Density of states near the Fermi level and net spin moment per atom of crystals of space group P3m1

Using VASP and LDA, the density of states near the Fermi level and net spin moment per atom were calculated for 10 crystals of space group P3m1. The results are tabulated below. Structural relaxation was carried out beforehand with PBE+D3(BJ), and the resulting structures were used without further change.

| crystal | DOS within 0.2 eV of the Fermi level (states/eV per atom) | net moment per atom (μB) |
|---|---|---|
| HfVSnTe6 | 0.62 | 0.14 |
| HfVPtSe6 | 0.35 | 0.13 |
| ZrV2Se5S | 0.55 | 0.16 |
| ZrHfVSe6 | 0.58 | 0.20 |
| Ti2VSe4S2 | 0.45 | 0.08 |
| ScVSe2S2 | 0.53 | 0.13 |
| ZrHfVTe6 | 0.51 | 0.12 |
| Re2TeS3 | 0.81 | 0.04 |
| VSnSe2S2 | 0.41 | 0.17 |
| TaVSe2S2 | 0.75 | 0.12 |

The density of states near the Fermi level and the net spin moment per atom appear to be unrelated for the crystals considered here.